# Comparison of distance to the site's neighbours, change in volume per atom and maximum gap near the Fermi level across lanthanum-doped crystals

All 10 lanthanum-doped crystals in the table were calculated in VASP 6.6.1 with PBE, and the distance to the site's neighbours, change in volume per atom and maximum gap near the Fermi level given are the resulting values.

```
crystal    crystal structure                      defect  mean distance to neighbours (Å)  change in volume (%)  max. gap near the Fermi level (eV)
ScTaO4                  C2/c  La-doped, cell of 24 atoms                             2.44                  5.77                               3.738
ZrHfO4                 P-4m2  La-doped, cell of 24 atoms                             2.41                  5.40                               4.044
CsHgF3      cubic perovskite  La-doped, cell of 35 atoms                             2.31                  3.96                               1.030
CaF2                fluorite  La-doped, cell of 24 atoms                             2.50                  3.69                               6.745
Zn2CdO3                 P3m1  La-doped, cell of 24 atoms                             2.27                  2.87                               0.396
Zn3CdO4                P-4m2  La-doped, cell of 32 atoms                             2.28                  2.36                               0.457
ZnCdO2                  P3m1  La-doped, cell of 36 atoms                             2.27                  1.95                               0.257
CeO2                fluorite  La-doped, cell of 24 atoms                             2.47                  1.85                               1.781
Sr2ZrSnO6               I4/m  La-doped, cell of 30 atoms                             2.70                  1.62                               3.503
SrTiO3      cubic perovskite  La-doped, cell of 40 atoms                             2.74                  0.12                               2.018
```

La-doped CaF2 has the largest maximum gap near the Fermi level in the table, at 6.745 eV, while La-doped ZnCdO2 has the smallest maximum gap near the Fermi level, at 0.257 eV. There is a general tendency here: where the maximum gap near the Fermi level is larger, the distance to the site's neighbours is usually larger as well. Comparing La-doped ZrHfO4 and La-doped SrTiO3 shows an exception. The maximum gap near the Fermi level is larger for La-doped ZrHfO4 (4.044 eV) than for La-doped SrTiO3 (2.018 eV). The distance to the site's neighbours, however, is smaller for La-doped ZrHfO4 (2.41 Å) than for La-doped SrTiO3 (2.74 Å). Of the crystals in the table, 3 contain cadmium. Their mean maximum gap near the Fermi level is 0.370 eV, while that of the others is 3.266 eV.